Using PET-MAD-S 1.6 in UPET, the longitudinal speed of sound and maximum zone-centre phonon frequency without LO shift were calculated for 12 crystals that contain zinc, and the results are tabulated below.

| crystal | structure | longitudinal speed of sound (km/s) | max. phonon at Γ, no LO shift (cm⁻¹) |
|---|---|---|---|
| Zn3CdSeS3 | Amm2 | 4.7 | 313.4 |
| ZnPtAs2 | R3m | 3.5 | 253.4 |
| ZnGaAgSe3 | Cm | 3.9 | 257.6 |
| Zn8Se3S5 | P3m1 | 4.9 | 335.7 |
| ZnCd3SeS3 | Pm | 4.2 | 303.5 |
| MgZn6HgS8 | P3m1 | 4.9 | 404.3 |
| ZnCdTe2 | Pmc2_1 | 3.3 | 179.2 |
| BaHfZn2 | P4/mmm | 3.4 | 151.7 |
| LaZnHg2 | Heusler | 2.6 | 123.6 |
| ZnCd3Te3Se | R3m | 3.3 | 211.7 |
| SrZnF4 | Cmc2_1 | 4.9 | 486.8 |
| ZnHgTeS | R3m | 3.4 | 287.5 |

The highest maximum zone-centre phonon frequency without LO shift belongs to SrZnF4 and the lowest maximum zone-centre phonon frequency without LO shift to LaZnHg2. Where the maximum zone-centre phonon frequency without LO shift is higher, the longitudinal speed of sound is mostly higher too. Compare ZnCd3Te3Se with BaHfZn2: the maximum zone-centre phonon frequency without LO shift is 211.7 cm⁻¹ against 151.7 cm⁻¹, so higher for ZnCd3Te3Se, while the longitudinal speed of sound of ZnCd3Te3Se is lower, 3.3 km/s against 3.4 km/s.